Computed band gap and electron affinity of films that contain oxygen

Using VASP 6.6.1 with BEEF-vdW, we computed the band gap and electron affinity of 7 films that contain oxygen. The results are listed in the table. For the geometry, structures that had previously been relaxed with HSE06 were used.

```
crystal	crystal structure	film	band gap (eV)	electron affinity (eV)
SnO2(110)	Pbcn	3.7 Å	1.87	6.1
RbReO4(001)	I4_1/a	16.2 Å	4.42	3.4
LaZnPO(100)	P4/nmm	12.0 Å	1.24	2.9
LaBiTeO2(100)	I4mm	4.0 Å	1.56	3.1
AlCuO2(10-10)	P6_3/mmc	12.3 Å	1.52	3.6
La2MgHfO6(11-20)	R-3	5.7 Å	3.26	2.5
Ba3MoO6(010)	C2/m	6.0 Å	2.02	2.6
```

Within this set of crystals, electron affinity and band gap showed no clear connection.